This table holds 16 crystals that contain arsenic. Its columns give the maximum zone-centre phonon frequency without LO shift and density. All values came from SevenNet-l3i5+D3(BJ) calculations in SevenNet 0.13.0.

```
crystal,"max. phonon at Γ, no LO shift (cm⁻¹)",density (g/cm³)
LiAsO3 (R-3c),861.60,3.98
AlB5As6 (P-6m2),761.87,3.92
Al4SbAs3 (Cm),350.94,3.84
Al3In2As5 (C2),345.73,4.54
AlIn2Sb2As (P3m1),338.69,5.16
AlInAs2 (R3m),332.64,4.72
In2AsP (P-4m2),320.21,5.15
In3As2P (C2),315.44,5.27
RuAs2 (Pnnm),308.48,8.31
GePbAs2 (R3m),249.98,6.11
Ge3As4 (I-43d),234.31,5.62
Cu3AsSe3 (R3c),220.39,6.36
Cd2AsCl (R3m),217.01,4.79
Cd2AsBr (R3m),207.46,5.15
InAs (zinc blende),202.37,5.50
Cd2AsI (R3m),199.89,5.44
```

- The maximum zone-centre phonon frequency without LO shift ranged from 199.89 cm⁻¹ for Cd2AsI to 861.60 cm⁻¹ for LiAsO3.
- A higher maximum zone-centre phonon frequency without LO shift generally went with a lower density. This was a tendency, not a strict rule.
- The tendency failed for RuAs2 and Cd2AsBr. RuAs2 had a higher maximum zone-centre phonon frequency without LO shift (308.48 cm⁻¹ against 207.46 cm⁻¹). But its density of 8.31 g/cm³ was higher than the 5.15 g/cm³ of Cd2AsBr.